Degree of spin polarisation near the Fermi level, Fermi velocity and mean nearest-neighbour distance, computed for crystals that contain silicon

For 7 crystals that contain silicon, this entry gives degree of spin polarisation near the Fermi level, Fermi velocity and mean nearest-neighbour distance as obtained from AM05 calculations in VASP.

| crystal | degree of spin polarisation (%) | mean Fermi velocity (×10⁵ m/s) | mean nearest-neighbour distance (Å) |
|---|---|---|---|
| Fe3Si (Fm-3m) | 2.88 | 2.33 | 2.393 |
| Co2SiGe (P4/mmm) | 6.04 | 3.38 | 2.401 |
| VNiSi (half-Heusler) | 75.90 | 1.45 | 2.345 |
| CrSi (CsCl type) | 9.36 | 3.39 | 2.458 |
| NiMoSi (half-Heusler) | 15.78 | 2.08 | 2.393 |
| Fe2CoSi (F-43m) | 36.76 | 3.78 | 2.391 |
| CrSi (P6_3/mmc) | 25.09 | 2.10 | 2.294 |

In this set the degree of spin polarisation near the Fermi level is highest for VNiSi (75.90 %) and lowest for Fe3Si (2.88 %). In most cases, a crystal whose degree of spin polarisation near the Fermi level is higher has a smaller mean nearest-neighbour distance. Against the trend, CrSi (CsCl type) combines a higher degree of spin polarisation near the Fermi level than Fe3Si (9.36 % versus 2.88 %) with a larger mean nearest-neighbour distance (2.458 Å versus 2.393 Å).